Scope: 15 bismuth-doped crystals. Quantities: change in volume per atom and distance to the site's neighbours. All were calculated with PBE in VASP.

```
crystal     crystal structure                      defect  change in volume (%)  mean distance to neighbours (Å)
RuTe2                    Pnnm  Bi-doped, cell of 24 atoms                  6.93                            3.013
LiAuS                    Fddd  Bi-doped, cell of 24 atoms                  4.35                            2.875
ZnSnAs2                 P-4m2  Bi-doped, cell of 32 atoms                  4.20                            2.859
MgCdHg2Se4               Pmm2  Bi-doped, cell of 32 atoms                  1.85                            2.849
Si3Ge4Sn                 Amm2  Bi-doped, cell of 32 atoms                  2.96                            2.753
Si5Sn                    P2/m  Bi-doped, cell of 24 atoms                  0.48                            2.737
Si2GeSn                  P3m1  Bi-doped, cell of 36 atoms                  0.92                            2.718
Ag3AsS4                 P-43m  Bi-doped, cell of 32 atoms                  2.64                            2.629
Ti2CdNiO6                  R3  Bi-doped, cell of 40 atoms                  1.93                            2.352
LiInMo3O8                P3m1  Bi-doped, cell of 26 atoms                  6.23                            2.265
Mg2Zr3O8               P6_3mc  Bi-doped, cell of 26 atoms                  1.95                            2.250
Mg2GeSnO6                  R3  Bi-doped, cell of 40 atoms                  1.42                            2.245
Ge3N4                  P6_3/m  Bi-doped, cell of 28 atoms                  4.22                            2.159
GeO2                 P4_2/mnm  Bi-doped, cell of 24 atoms                  7.98                            2.152
ZrHfGe2O8                 I-4  Bi-doped, cell of 24 atoms                  5.74                            2.124
```

The distance to the site's neighbours of Bi-doped RuTe2 is the largest in the set (3.013 Å). The distance to the site's neighbours of Bi-doped ZrHfGe2O8 is the smallest (2.124 Å). The change in volume per atom does not follow the distance to the site's neighbours in any clear way in this set.

Bi-doped LiInMo3O8 (2.265 Å) and Bi-doped Mg2Zr3O8 (2.250 Å) are close in distance to the site's neighbours. Their change in volume per atom values, 6.23 % and 1.95 %, are well apart. Mean distance to the site's neighbours: 2.231 Å for the 6 crystals that contain oxygen, 2.732 Å for the rest.